Overview of point defects in crystals that contain aluminium with calculated maximum shift of a host atom, defect formation energy and maximum atomic spin moment

The values in this table come from PBE calculations in GPAW 26.7.0 and cover the maximum shift of a host atom, defect formation energy and maximum atomic spin moment of 6 point defects in crystals that contain aluminium.

```
crystal     crystal structure                                               defect  max. shift of a host atom (Å)  defect formation energy (eV)  max. spin moment of an atom (μB)
CsAlBr4                  Pnma                    Br interstitial, cell of 25 atoms                          1.301                          0.72                              0.39
Mn2Al2GaGe               P4mm                         Mn vacancy, cell of 23 atoms                          0.142                          1.36                              2.22
AlFe                CsCl type                         Al vacancy, cell of 31 atoms                          0.212                          1.71                              1.74
AlIn3N4                  P3m1                     N interstitial, cell of 33 atoms                          0.671                          2.58                              0.21
Cr4AlCuS8               F-43m  S vacancy (next to 1 Al and 3 Cr), cell of 27 atoms                          0.364                          3.36                              2.81
AlH3                     Pnnm           Al vacancy (site 1 of 2), cell of 47 atoms                          3.328                          3.90                              0.11
```

Crystals with a larger maximum shift of a host atom mostly have a smaller maximum atomic spin moment. The Br interstitial in CsAlBr4 departs from this tendency: its maximum shift of a host atom is larger than that of the N interstitial in AlIn3N4 (1.301 Å against 0.671 Å), yet its maximum atomic spin moment is larger (0.39 μB against 0.21 μB).

All defects carry no charge. Their energies assume that atoms are exchanged with the pure elements.